Below are densities of states near the Fermi level for 8 crystals of space group P2_1/m, as obtained from calculations with optB88-vdW in VASP. All structures were first relaxed with PBE and then used as input. The column for mean atomic mass is computed from the formula alone.

```
crystal,DOS within 0.2 eV of the Fermi level (states/eV per atom),mean atomic mass (u)
Ni2SiGe,0.31,55
CoNiSiGe,0.40,55
Co2SiGe,0.61,55
NiPdSiGe,0.36,66
Pd2SiGe,0.31,78
ZrHfSi2,0.24,81
PdPtSi2,0.25,89
Pt2SiGe,0.27,123
```

Of all entries, Co2SiGe shows the highest density of states near the Fermi level (0.61 states/eV per atom) and ZrHfSi2 the lowest (0.24 states/eV per atom). Crystals with a higher density of states near the Fermi level tend to have a lower mean atomic mass. Pt2SiGe and ZrHfSi2 do not follow this tendency. Pt2SiGe has the higher density of states near the Fermi level (0.27 states/eV per atom against 0.24 states/eV per atom), but its mean atomic mass is higher (123 u against 81 u).